### Longitudinal speed of sound, Poisson's ratio and Debye temperature of crystals that contain titanium from calculation

The following table summarizes the longitudinal speed of sound, Poisson's ratio and Debye temperature calculated for 16 crystals that contain titanium, where every calculation used PBEsol in the unnamed code.

\begin{tabular}{lrrrr}
\hline
crystal & structure & longitudinal speed of sound (km/s) & Poisson's ratio & elastic Debye temperature (K) \\
\hline
Ti2Co3Pt2Ir & C2/m & 5.17 & 0.20 & 441.03 \\
Sr4TiSnO8 & C2/m & 6.30 & 0.28 & 479.17 \\
TiNbN2 & P4/nmm & 8.86 & 0.26 & 771.84 \\
Ba3Zr2TiO9 & P-3m1 & 6.96 & 0.25 & 554.24 \\
Ti2NbN3 & I4/mmm & 9.23 & 0.25 & 823.19 \\
ZrHfTiGeO8 & P2 & 6.67 & 0.37 & 432.90 \\
Ti3Mo2 & R-3m & 5.83 & 0.34 & 380.68 \\
ZrTiPb2O6 & R3m & 4.69 & 0.38 & 289.29 \\
TiAl3 & I4/mmm & 8.26 & 0.18 & 679.91 \\
Ti3Al2RuN2 & P3m1 & 7.48 & 0.25 & 609.14 \\
YTiGa & P4/nmm & 4.86 & 0.30 & 313.57 \\
MgTiSe3 & R-3 & 4.60 & 0.31 & 286.12 \\
Ti2AlCu & P4mm & 6.38 & 0.29 & 469.51 \\
TiCo6W & P-6m2 & 6.54 & 0.28 & 540.44 \\
ZrTiGe & R3m & 4.98 & 0.36 & 290.33 \\
Ba2TiFeO6 & P4/mmm & 6.86 & 0.23 & 583.40 \\
\hline
\end{tabular}

The Debye temperature tends to decrease as the Poisson's ratio increases, so that crystals whose Poisson's ratio is higher mostly show a lower Debye temperature. For TiNbN2 and Ti2Co3Pt2Ir the tendency does not hold. With 0.26, the Poisson's ratio of TiNbN2 is higher than the 0.20 of Ti2Co3Pt2Ir, yet its Debye temperature, 771.84 K, is higher than 441.03 K. The Poisson's ratio ranges from 0.18 for TiAl3 to 0.38 for ZrTiPb2O6.